Using Quantum ESPRESSO 7.5, we computed the formation energy and band gap of 7 crystals that contain yttrium at the PBEsol level. The results are listed in the table. Unlike the other columns, the mean atomic mass does not result from the calculations and is obtained from the formula alone.

```json
[
  {"crystal": "Y2O3", "structure": "Ia-3", "formation energy (eV/atom)": -3.68, "band gap (eV)": 4.1, "mean atomic mass (u)": 45},
  {"crystal": "YAlO3", "structure": "I4/mcm", "formation energy (eV/atom)": -3.39, "band gap (eV)": 3.6, "mean atomic mass (u)": 33},
  {"crystal": "YScAl2O6", "structure": "P2_1/c", "formation energy (eV/atom)": -3.16, "band gap (eV)": 3.3, "mean atomic mass (u)": 28},
  {"crystal": "YInN2", "structure": "Cmmm", "formation energy (eV/atom)": -0.87, "band gap (eV)": 0.8, "mean atomic mass (u)": 58},
  {"crystal": "YAlGaN3", "structure": "Amm2", "formation energy (eV/atom)": -0.83, "band gap (eV)": 0.0, "mean atomic mass (u)": 38},
  {"crystal": "YIn2BN4", "structure": "I4/mmm", "formation energy (eV/atom)": -0.09, "band gap (eV)": 0.6, "mean atomic mass (u)": 48},
  {"crystal": "LaY", "structure": "WC type", "formation energy (eV/atom)": 0.05, "band gap (eV)": 0.0, "mean atomic mass (u)": 114}
]
```

In general, the band gap decreases as the formation energy increases, so that a higher formation energy mostly goes with a smaller band gap. Comparing YIn2BN4 and YAlGaN3 shows a deviation from this behaviour, since YIn2BN4 combines a higher formation energy (−0.09 eV/atom against −0.83 eV/atom) with a band gap that is larger (0.6 eV against 0.0 eV). Values of the formation energy span the interval between −3.68 eV/atom, found for Y2O3, and 0.05 eV/atom, found for LaY. For the 3 crystals that contain oxygen, we obtain a mean formation energy of −3.41 eV/atom, while the rest average −0.43 eV/atom.